# A comparison of Fermi velocity and density of states near the Fermi level in crystals of three elements

In the following table, 9 crystals of three elements are compared by their Fermi velocity and density of states near the Fermi level. These values come from calculations with r2SCAN in GPAW 26.7.0. The mean atomic mass is included for comparison. It is found from the formula rather than from the calculations.

| crystal | mean Fermi velocity (×10⁵ m/s) | DOS within 0.2 eV of the Fermi level (states/eV per atom) | mean atomic mass (u) |
|---|---|---|---|
| TiSiN2 (R-3m) | 3.999 | 0.16 | 26 |
| CaMnO2 (P4/mmm) | 5.151 | 0.19 | 32 |
| B2SbN (R3m) | 4.122 | 0.18 | 39 |
| Li2AlPt (F-43m) | 9.069 | 0.33 | 59 |
| HfVSi2 (R-3m) | 2.827 | 0.78 | 71 |
| TiAl2W (Pmmm) | 4.573 | 0.46 | 71 |
| TaAlRu2 (P4/mmm) | 4.777 | 0.21 | 103 |
| AlRu2W (Heusler) | 2.359 | 1.20 | 103 |
| LiAuSn2 (P-3m1) | 10.108 | 0.33 | 110 |

As a rough trend, the mean atomic mass is higher for crystals whose density of states near the Fermi level is higher. An exception is HfVSi2: its density of states near the Fermi level is higher than that of LiAuSn2 (0.78 states/eV per atom against 0.33 states/eV per atom), yet its mean atomic mass is lower (71 u against 110 u). Likewise, TiAl2W does not follow the pattern when it is compared with TaAlRu2. With 0.46 states/eV per atom for TiAl2W and 0.21 states/eV per atom for TaAlRu2, TiAl2W has the higher density of states near the Fermi level, but its mean atomic mass is lower (71 u against 103 u).